Calculated Young's modulus, longitudinal speed of sound, bulk modulus and Debye temperature of crystals of three elements

We calculated the Young's modulus, longitudinal speed of sound, bulk modulus and Debye temperature of 21 crystals of three elements with MACE-MPA-0 as implemented in MACE, and the table that follows reports the values obtained.

```
crystal            Young's modulus (GPa)  longitudinal speed of sound (km/s)  bulk modulus (GPa)  elastic Debye temperature (K)
Th2Au3Pd (P-6m2)                   46.91                                3.01                 107                         128.70
MnPb2S3 (C2/m)                     49.70                                3.54                  59                         193.95
MgZrBi2 (R-3m)                     52.85                                3.10                  51                         173.87
HfV3Se8 (P1)                       61.01                                3.56                  51                         231.00
Na5Ag3O4 (I4/mmm)                  63.28                                4.26                  41                         320.18
Li9SbAs2 (Immm)                    69.10                                5.13                  40                         408.12
Zn2CuO3 (I-4m2)                    71.96                                5.31                 120                         316.94
CaScSi (P4/nmm)                    72.15                                5.72                  46                         383.24
GdYSi4 (I-4m2)                     95.62                                5.15                  89                         329.32
Ga2Ni3Sn2 (Cm)                    101.10                                4.28                  95                         287.17
ZrTaC (P3m1)                      132.88                                4.63                 158                         293.76
Ni2SiGe (Pmm2)                    147.08                                5.60                 157                         395.45
GeC3O8 (C2)                       152.33                                6.77                  71                         678.03
TiTaSi2 (Immm)                    173.10                                5.67                 165                         389.76
NbSi3C4 (P-4m2)                   191.15                                8.20                 179                         622.02
Nb4C3N (Fmm2)                     233.26                                7.53                 316                         497.05
Co3PdSi4 (R3)                     238.33                                6.95                 223                         525.18
Co2Ni2Cu (R-3m)                   240.81                                6.01                 199                         480.11
TaVW2 (P4/mmm)                    244.18                                5.09                 283                         319.78
ZrCo6Si6 (P6/mmm)                 270.69                                7.27                 202                         583.98
TaIr2Mo (P4/mmm)                  355.96                                5.25                 307                         370.11
```

The bulk modulus and the Young's modulus broadly rise together: crystals whose bulk modulus is higher usually also have a higher Young's modulus. One pair that departs from this trend is Th2Au3Pd and CaScSi. Although the bulk modulus of Th2Au3Pd is higher (107 GPa compared with 46 GPa), its Young's modulus of 46.91 GPa is lower than the 72.15 GPa found for CaScSi. The same kind of deviation also occurs for MnPb2S3 relative to Li9SbAs2, where a higher bulk modulus (59 GPa versus 40 GPa) is accompanied by a Young's modulus that is lower (49.70 GPa versus 69.10 GPa). The Young's modulus spans a range from 46.91 GPa for Th2Au3Pd up to 355.96 GPa for TaIr2Mo.